**Crystals of space group R-3m that contain platinum and their density, transverse speed of sound and Poisson's ratio**

Calculations with PBEsol, run in the unnamed code, provide the density, transverse speed of sound and Poisson's ratio of the 8 crystals of space group R-3m that contain platinum listed below. The mean atomic mass is not a result of the calculations but follows directly from the chemical formula.

```
crystal	density (g/cm³)	transverse speed of sound (km/s)	Poisson's ratio	mean atomic mass (u)
Cs4PdPt	5.3	1.0	0.32	138.86
Rb4PdPt	4.4	1.2	0.30	107.23
K4PdPt	3.5	1.4	0.29	76.32
Pt4GeTe5	11.5	1.9	0.34	149.09
Sc4GaPt3	9.8	2.0	0.37	104.35
Pd5Pt3	15.8	2.1	0.37	139.67
Pt3Ru2	18.2	2.6	0.32	157.48
Ti2Co3Pt3	13.5	3.1	0.27	107.22
```

The extremes of the transverse speed of sound in this set are Ti2Co3Pt3, at 3.1 km/s, and Cs4PdPt, at 1.0 km/s, the former being the highest and the latter the lowest. A higher transverse speed of sound is usually accompanied by a higher density in this table.

Not every pair follows the trend. K4PdPt, whose transverse speed of sound is higher than that of Cs4PdPt (1.4 km/s versus 1.0 km/s), has a density of 3.5 g/cm³, which is lower than the 5.3 g/cm³ found for Cs4PdPt. Replacing one element by its heavier congeners gives K4PdPt 1.4 km/s, Rb4PdPt 1.2 km/s, Cs4PdPt 1.0 km/s, and the transverse speed of sound decreases each time. The 4 crystals that contain palladium have a mean transverse speed of sound of 1.4 km/s, compared with 2.4 km/s for the others.